## Computed formation energy and density for a set of crystals that contain hafnium

The following table reports the formation energy and density of 16 crystals that contain hafnium. All values were computed at the r2SCAN+D3(BJ) level with GPAW.

| crystal | structure | formation energy (eV/atom) | density (g/cm³) |
|---|---|---|---|
| ZrHfCl8 | P2 | −2.16 | 3.406 |
| ZrHf2S6 | P-3m1 | −1.90 | 5.272 |
| HfSeS | P2_1/m | −1.73 | 6.699 |
| HfSeS | Cm | −1.73 | 6.739 |
| HfSeS | P3m1 | −1.73 | 6.785 |
| HfSnCl8 | P2 | −1.66 | 3.603 |
| Hf3Se5S | P31m | −1.62 | 7.211 |
| Hf2TeSeS2 | Pm | −1.58 | 6.875 |
| Hf3TiSe8 | P-3m1 | −1.49 | 6.909 |
| Hf2TeSe3 | P-3m1 | −1.41 | 7.581 |
| Hf2TeSe3 | P3m1 | −1.23 | 7.509 |
| HfTiTe2Se2 | Pm | −1.16 | 6.762 |
| Hf2CS2 | I4/mmm | −1.07 | 7.046 |
| HfSnTeS3 | Pm | −1.02 | 5.595 |
| HfNb2Te6 | P-31m | −0.64 | 7.563 |
| HfTaSnTe6 | P3m1 | −0.48 | 7.631 |

The density ranges from 3.406 g/cm³ for ZrHfCl8 to 7.631 g/cm³ for HfTaSnTe6. In general, a higher density is accompanied by a higher formation energy. One departure from the trend involves Hf3Se5S and HfSnTeS3: Hf3Se5S has the higher density of the two (7.211 g/cm³ versus 5.595 g/cm³) but the lower formation energy (−1.62 eV/atom versus −1.02 eV/atom). Averaged over the 9 crystals that contain selenium, the density is 7.008 g/cm³, and over the others 5.731 g/cm³. Despite a similar density, 7.509 g/cm³ for Hf2TeSe3 (P3m1) and 7.631 g/cm³ for HfTaSnTe6, the two crystals differ considerably in formation energy: −1.23 eV/atom and −0.48 eV/atom.